### On the density, lattice parameter c and lattice parameter b of crystals of space group Cccm that contain gold

The table below lists the density, lattice parameter c and lattice parameter b of 6 crystals of space group Cccm that contain gold. All values were calculated with PET-OMat-S using UPET.

```
crystal  density (g/cm³)  c (Å)   b (Å)
Al4NiAu             6.37   8.38  8.7871
Al4AgAu             6.42   8.72  8.7471
LiAl4Au             5.22   8.95  8.7876
Al4CuAu             6.27   8.55  8.7895
Al4AuPd             6.69   8.64  8.7422
Al4AuPt             8.09   8.72  8.7694
```

Crystals with a larger lattice parameter b tend to have a lower density. The tendency does not hold for Al4CuAu and LiAl4Au. Here Al4CuAu has the larger lattice parameter b (8.7895 Å, against 8.7876 Å for LiAl4Au), but its density, 6.27 g/cm³, is higher than the 5.22 g/cm³ found for LiAl4Au. At one end of the range lies Al4CuAu, with a lattice parameter b of 8.7895 Å, and at the other end lies Al4AuPd, with a lattice parameter b of 8.7422 Å.